Here are 8 point defects in crystals that contain copper. We calculated their defect formation energy and maximum shift of a host atom with MACE-MPA-0+D3(BJ), using MACE 0.3.16.

```
crystal     crystal structure                                      defect  defect formation energy (eV)  max. shift of a host atom (Å)
AlGaCu2O4                P2/m                Ga vacancy, cell of 31 atoms                          5.32                           0.19
InCuO2               P6_3/mmc                 O vacancy, cell of 31 atoms                          4.38                           0.58
CdCu2SnS4               I-42m           Sn interstitial, cell of 33 atoms                          2.12                           1.90
La3CuGeSe7               P6_3  Se vacancy (site 3 of 3), cell of 23 atoms                          1.80                           0.40
AlGaCu2S4                 I-4         Cu-on-Ga antisite, cell of 32 atoms                          1.43                           0.08
AlInCu2O4               P-3m1                Cu vacancy, cell of 31 atoms                          0.99                           0.06
CuAg3I4                 P-43m            H interstitial, cell of 33 atoms                          0.82                           0.74
Ga2CuAgSe4                I-4                Ag vacancy, cell of 31 atoms                          0.16                           0.25
```

The defect formation energy runs from 0.16 eV for the Ag vacancy in Ga2CuAgSe4 up to 5.32 eV for the Ga vacancy in AlGaCu2O4. The defect formation energy doesn't tell you much about the maximum shift of a host atom here. They aren't related in any clear way. There are 3 crystals here that contain oxygen. On average their defect formation energy is 3.56 eV, against 1.27 eV for the remaining ones. We treat neutral defects only. Atoms are exchanged with the pure elements when we compute the energies.